Comparing maximum gap near the Fermi level and maximum atomic spin moment across hydrogen interstitials

We use the unnamed code with r2SCAN+rVV10 to calculate the maximum gap near the Fermi level and maximum atomic spin moment of 7 hydrogen interstitials. The table shows the results. The calculations use crystal structures that we relax beforehand with r2SCAN.

```
crystal,crystal structure,defect,max. gap near the Fermi level (eV),max. spin moment of an atom (μB)
MnS,R-3m,"H interstitial, cell of 29 atoms",1.40,4.3
CrPb2O5,C2/m,"H interstitial, cell of 33 atoms",1.05,0.7
Rb2MnS2,Ibam,"H interstitial, cell of 31 atoms",1.46,4.2
CaMo2PbO8,I-4,"H interstitial, cell of 25 atoms",1.81,0.4
CaI2,Pnnm,"H interstitial, cell of 25 atoms",1.77,0.5
MnCdSe2,Cm,"H interstitial, cell of 33 atoms",1.16,4.3
C,P6_3/mmc,"H interstitial, cell of 73 atoms",1.70,0.1
```

Crystals with a larger maximum atomic spin moment tend to have a smaller maximum gap near the Fermi level. The H interstitial in MnS does not follow this trend. Its maximum atomic spin moment is larger than that of the H interstitial in CrPb2O5 (4.3 μB against 0.7 μB), but its maximum gap near the Fermi level is larger (1.40 eV against 1.05 eV). The H interstitial in CaMo2PbO8 has the largest maximum gap near the Fermi level in the table (1.81 eV), and the H interstitial in CrPb2O5 has the smallest maximum gap near the Fermi level (1.05 eV).